The table below lists the band gap and effective electron mass of 6 crystals of three elements, as calculated with vdW-DF-cx in SIESTA 5.4.2. Structural relaxation was carried out earlier with r2SCAN+rVV10, and the relaxed structures served as input for these calculations. The mean atomic mass is not a calculated result. It follows directly from the chemical formula.

```
crystal   structure  band gap (eV)  mean atomic mass (u)  electron mass (mₑ)
GeSn3O4        P4mm          0.307                    62                 0.2
Mo4Te7Se         Pm          0.706                   113                 0.8
W4Te7Se          Pm          0.809                   142                 0.6
ZnSn3O4        P4mm          1.039                    61                 0.5
MgSn3O4        P4mm          1.064                    56                 0.5
B4PN3          Amm2          1.074                    15                 0.8
```

In general, a larger band gap goes along with a lower mean atomic mass in these crystals, with some exceptions. The comparison between W4Te7Se and GeSn3O4 departs from this pattern, since W4Te7Se has the larger band gap, 0.809 eV against 0.307 eV, while its mean atomic mass is higher, 142 u against 62 u.